Ionisation energy, band gap and electron affinity for a set of films that contain arsenic

Below are ionisation energy, band gap and electron affinity for 7 films that contain arsenic, as obtained from calculations with HSEsol in the unnamed plane-wave code. The geometries were taken from a previous relaxation with r2SCAN.

```
crystal            crystal structure    film  ionisation energy (eV)  band gap (eV)  electron affinity (eV)
In5Sb2AsP2(11-20)                R3m   6.5 Å                   5.285           0.92                   4.364
CdGeAs2(110)                   I-42d   4.2 Å                   5.765           1.51                   4.252
AlInBiAs(11-20)                  R3m  20.1 Å                   4.826           0.59                   4.233
AlGaIn4As6(010)                   Cm  18.9 Å                   5.234           1.13                   4.100
Ga2BSbAs2(11-20)                P3m1   9.7 Å                   5.239           1.15                   4.089
Ga4SbAsP2(11-20)                 R3m  10.2 Å                   5.247           1.16                   4.086
Ga5Sb3As2(100)                  Imm2   4.2 Å                   5.454           1.73                   3.726
```

- Of all entries, CdGeAs2(110) shows the highest ionisation energy (5.765 eV) and AlInBiAs(11-20) the lowest (4.826 eV).
- Band gap and ionisation energy tend to move together here. Crystals with a larger band gap mostly show a higher ionisation energy.
- Ga2BSbAs2(11-20) and In5Sb2AsP2(11-20) do not follow this tendency. Ga2BSbAs2(11-20) has the larger band gap (1.15 eV against 0.92 eV), but its ionisation energy is lower (5.239 eV against 5.285 eV).